**Crystals that contain barium: band gap and effective hole mass**

Listed below are the band gap and effective hole mass of 7 crystals that contain barium, as calculated with PBEsol in SIESTA.

| crystal | structure | band gap (eV) | hole mass (mₑ) |
|---|---|---|---|
| Ba2ZnN2 | I4/mmm | 0.4 | 0.621 |
| Ba2LaAg5S6 | C2/m | 1.2 | 0.726 |
| Ba2PI | R-3m | 1.4 | 1.201 |
| BaSrZrTiO6 | Pmm2 | 2.2 | 1.287 |
| Ba2SrHf2TiO9 | Cmmm | 2.5 | 1.411 |
| BaSrHN | Cm | 1.9 | 1.545 |
| BaO2 | I4/mmm | 2.1 | 2.936 |

The largest effective hole mass in the table belongs to BaO2, at 2.936 mₑ, and the smallest to Ba2ZnN2, at 0.621 mₑ. Sorting by band gap brings out a trend: the effective hole mass is mostly larger where the band gap is larger, even if not in every case. One exception is BaSrZrTiO6: its band gap is larger than that of BaSrHN (2.2 eV against 1.9 eV), yet its effective hole mass is smaller, at 1.287 mₑ against 1.545 mₑ. Likewise, Ba2SrHf2TiO9 has a larger band gap than BaO2 (2.5 eV and 2.1 eV, respectively), while its effective hole mass is smaller than that of BaO2 (1.411 mₑ against 2.936 mₑ). For the crystals that contain oxygen, 3 in number, the mean effective hole mass is 1.878 mₑ. The rest come to 1.023 mₑ.